## Crystals that contain silver: calculated shear modulus, minimum optical phonon frequency, elastic constant C44 and Debye temperature

Using PET-OMat-S within UPET, we calculated the shear modulus, minimum optical phonon frequency, elastic constant C44 and Debye temperature of 17 crystals that contain silver. The results are collected in the table.

```
crystal,structure,shear modulus (GPa),min. optical phonon at Γ (cm⁻¹),C44 (GPa),elastic Debye temperature (K)
AgRu3,Cu3Au type,99,62.57,124,397
Nb2Ni3Ag,R-3m,68,30.55,61,376
Ti3Co4Ag,R-3m,50,112.61,45,363
Al2Co2Ag,R-3m,48,52.68,47,372
NiAg,P4/mmm,45,157.69,74,298
Al6Co3AgPt2,P-3m1,42,54.29,39,314
Ag2PtIr,P4/mmm,41,52.67,46,217
Al2Cu2Ag,R3m,30,64.30,30,296
Fe3Ag,Cu3Au type,29,123.14,69,263
CuAg3,Cu3Au type,25,99.38,40,212
Al7Ag,Fm-3m,21,74.09,22,316
MgZrTlAg,F-43m,21,86.18,35,190
BaAlAg2,R-3m,16,55.23,9,186
ScTlAg2S4,I-4,10,26.97,14,161
Mg3Ag2Te4,P-43m,7,12.97,9,134
Ag2AuSb,P3m1,6,28.23,5,88
Cs5AgSe3,P-62m,2,17.51,1,67
```

Among the crystals considered, AgRu3 has the highest shear modulus (99 GPa), while Cs5AgSe3 has the lowest (2 GPa). Crystals with a higher Debye temperature tend to have a higher shear modulus. This tendency is not without exceptions. Although Al7Ag has the higher Debye temperature (316 K against 217 K for Ag2PtIr), its shear modulus of 21 GPa is lower than that of Ag2PtIr, 41 GPa.